Calculated Young's modulus and Poisson's ratio for crystals of three elements

Listed below are the Young's modulus and Poisson's ratio of 9 crystals of three elements, as calculated with LDA in ABINIT.

```
crystal     structure  Young's modulus (GPa)  Poisson's ratio
In3As2P         I-4m2                     77           0.2975
ZrCoP    half-Heusler                    240           0.2910
NbFeAs   half-Heusler                    276           0.2893
NbAlO4           Cmmm                    319           0.2770
LiBeSb         P4/nmm                     62           0.2705
Al2SbAs         P-4m2                     89           0.2688
Ba4S3O          Pm-3m                     76           0.2649
InAlN2           R-3m                    354           0.2405
NaLi2As       Heusler                     73           0.1939
```

In this table, the Poisson's ratio and the Young's modulus show no clear relation. Looking at the Poisson's ratio column, the values range from 0.1939 for NaLi2As up to 0.2975 for In3As2P.